**Poisson's ratio, lattice parameter c, minimum optical phonon frequency and elastic constant C12 of crystals with the wurtzite structure**

The table below lists Poisson's ratio, lattice parameter c, minimum optical phonon frequency and elastic constant C12 for 10 crystals with the wurtzite structure. All values were calculated with SevenNet-l3i5 in SevenNet 0.13.0.

```
crystal,Poisson's ratio,c (Å),min. optical phonon at Γ (cm⁻¹),C12 (GPa)
BN,0.21,4.2224,429,250.52
AlN,0.26,5.0115,237,139.62
SiC,0.26,5.0692,236,152.70
GaN,0.27,5.2425,139,128.97
MoN,0.41,6.2187,48,167.15
WN,0.38,6.4623,37,204.85
CdS,0.37,6.8619,40,45.60
CdSe,0.37,7.1798,34,38.52
CdTe,0.36,7.6661,27,31.23
InSb,0.36,7.6860,26,31.61
```

Crystals with a higher elastic constant C12 tend to have a smaller lattice parameter c. For WN and AlN the pattern is reversed: WN leads in elastic constant C12 (204.85 GPa against 139.62 GPa), yet its lattice parameter c is larger (6.4623 Å against 5.0115 Å).